**Density of states near the Fermi level and defect formation energy of hydrogen interstitials**

PBEsol calculations in Quantum ESPRESSO 7.5 supplied the density of states near the Fermi level and defect formation energy of the 8 hydrogen interstitials in the following table.

| crystal | crystal structure | defect | DOS within 0.4 eV of the Fermi level (states/eV per atom) | defect formation energy (eV) |
|---|---|---|---|---|
| Ti | fcc | H interstitial, cell of 28 atoms | 1.567 | -0.84 |
| Y3Au2 | P4/mbm | H interstitial, cell of 31 atoms | 1.023 | -0.92 |
| Rb | bcc | H interstitial, cell of 33 atoms | 0.843 | -0.03 |
| NbC | zinc blende | H interstitial, cell of 33 atoms | 0.469 | -0.25 |
| VMoN2 | P-3m1 | H interstitial, cell of 37 atoms | 0.452 | 1.86 |
| Al2Ni | P-3m1 | H interstitial, cell of 28 atoms | 0.409 | 0.14 |
| HfTiCN | P4/mmm | H interstitial, cell of 33 atoms | 0.295 | 1.33 |
| HfN | I4/mmm | H interstitial, −1% biaxial strain in the (001) plane, cell of 33 atoms | 0.275 | 1.53 |

- No crystal in the table exceeds the H interstitial in Ti in density of states near the Fermi level (1.567 states/eV per atom), and none falls below the H interstitial in HfN (0.275 states/eV per atom).
- Sorting the table by density of states near the Fermi level shows the defect formation energy decreasing for the most part.
- A departure from this is found for the H interstitial in VMoN2 and the H interstitial in HfTiCN. Although the density of states near the Fermi level of the H interstitial in VMoN2 is higher (0.452 states/eV per atom versus 0.295 states/eV per atom), its defect formation energy is higher (1.86 eV versus 1.33 eV).
- Averaged over the 3 crystals that contain nitrogen, the density of states near the Fermi level is 0.341 states/eV per atom, against 0.862 states/eV per atom for the others.

Each defect is neutral, and its energy is referred to the pure elements as the source or sink of atoms.